### Work function and surface energy of films with (10-10) faces

In this exercise we look at 14 films with (10-10) faces. Their work function and surface energy were calculated with PBE, using VASP 6.6.1, and are listed in the table.

\begin{tabular}{lrrrr}
\hline
crystal & crystal structure & film & work function (eV) & surface energy (J/m²) \\
\hline
MnCdTe2(10-10) & P-3m1 & 7.3 Å & 4.8 & 0.229 \\
MnPtTe2(10-10) & P-3m1 & 3.7 Å & 4.5 & 0.247 \\
La3ScIn2(10-10) & P-3m1 & 14.4 Å & 3.2 & 0.863 \\
Al2Co(10-10) & P-3m1 & 4.8 Å & 4.1 & 1.195 \\
TiCuSn(10-10) & P6\_3mc & 11.5 Å & 4.5 & 1.309 \\
ZrAlN2(10-10) & P-3m1 & 10.4 Å & 3.3 & 1.590 \\
NiMoP2(10-10) & P6\_3/mmc & 14.5 Å & 4.9 & 1.608 \\
CoPd(10-10) & R-3m & 5.4 Å & 4.6 & 1.665 \\
TaAl(10-10) & R-3m & 5.1 Å & 4.1 & 1.815 \\
YIn2N3(10-10) & P-3m1 & 8.9 Å & 4.8 & 2.142 \\
Hf2CO(10-10) & R-3m & 5.6 Å & 4.0 & 2.437 \\
Mo2N(10-10) & P6\_3/mmc & 5.0 Å & 4.6 & 2.521 \\
Hf3CN2(10-10) & P-3m1 & 11.2 Å & 3.8 & 2.647 \\
TiVC2(10-10) & R-3m & 5.2 Å & 4.1 & 3.646 \\
\hline
\end{tabular}

Sorting by surface energy does not bring the work function into any recognisable order for this set. Of all the crystals listed, NiMoP2(10-10) has the largest work function (4.9 eV) and La3ScIn2(10-10) the smallest (3.2 eV).